**The longitudinal speed of sound and Poisson's ratio of crystals of three elements**

For 11 crystals of three elements, the table shows the longitudinal speed of sound and Poisson's ratio. These were obtained from PBEsol calculations in the unnamed code.

| crystal | structure | longitudinal speed of sound (km/s) | Poisson's ratio |
|---|---|---|---|
| YFe2Si2 | I4/mmm | 6.8 | 0.262 |
| Ga2GeO5 | C2/c | 6.7 | 0.331 |
| MgNb2O6 | C2/m | 6.2 | 0.317 |
| ZrHf3Si8 | Cm | 6.1 | 0.205 |
| ThAl8Cu4 | I4/mmm | 5.6 | 0.288 |
| Al3Cu2Sn | Fmm2 | 5.5 | 0.277 |
| Y6Al2O | Fm-3m | 5.1 | 0.242 |
| MgZn3Se4 | Cm | 4.3 | 0.328 |
| CdGeSe2 | P4/mmm | 4.2 | 0.281 |
| BaZrSe3 | Pnma | 3.8 | 0.260 |
| CsCd4P3 | R-3m | 3.7 | 0.280 |

Of all crystals in the table, Ga2GeO5 has the highest Poisson's ratio, at 0.331. The lowest Poisson's ratio belongs to ZrHf3Si8, at 0.205. Knowing the Poisson's ratio of a crystal here says little about its longitudinal speed of sound.